What follows is a table of density of states near the Fermi level and work function for 14 films that contain niobium, computed with optB88-vdW in CP2K. For the crystal structures, a relaxation with another method, PBE, was done first.

| crystal | crystal structure | film | DOS within 0.2 eV of the Fermi level (states/eV per atom) | work function (eV) |
|---|---|---|---|---|
| NbSiC2(11-20) | R3m | 9.6 Å | 0.3 | 4.300 |
| TaNbCN(11-20) | R3m | 7.9 Å | 0.4 | 4.264 |
| NbPS(001) | Immm | 18.0 Å | 0.4 | 5.394 |
| NbW2Si6(100) | C2/m | 16.0 Å | 0.4 | 4.478 |
| Ti3NbN4(100) | I4/mmm | 10.7 Å | 0.4 | 3.344 |
| TiNbO4(100) | Cmmm | 13.4 Å | 0.5 | 5.149 |
| NbN(10-10) | NiAs type | 10.3 Å | 0.5 | 3.772 |
| Nb3CN2(010) | Immm | 8.8 Å | 0.5 | 3.585 |
| ZrNbN2(11-20) | P-6m2 | 9.2 Å | 0.6 | 4.074 |
| Nb3Te4(0001) | P6_3/m | 5.5 Å | 0.6 | 4.698 |
| Ti2NbCN2(10-10) | P-3m1 | 5.3 Å | 0.8 | 4.197 |
| TaNbAl6(010) | C2/m | 3.9 Å | 0.9 | 4.427 |
| TaNbAsP(010) | Imm2 | 5.1 Å | 1.0 | 4.711 |
| Ti5Nb(010) | Cm | 7.1 Å | 1.5 | 3.521 |

The work function is largest for NbPS(001) (5.394 eV) and smallest for Ti3NbN4(100) (3.344 eV). Knowing the work function of a crystal here tells you little about its density of states near the Fermi level. Although NbW2Si6(100) and TaNbAl6(010) hardly differ in work function (4.478 eV, 4.427 eV), they differ clearly in density of states near the Fermi level (0.4 states/eV per atom, 0.9 states/eV per atom). Averaged over the 6 crystals that contain nitrogen, the work function is 3.873 eV. For the remaining crystals the mean is 4.585 eV.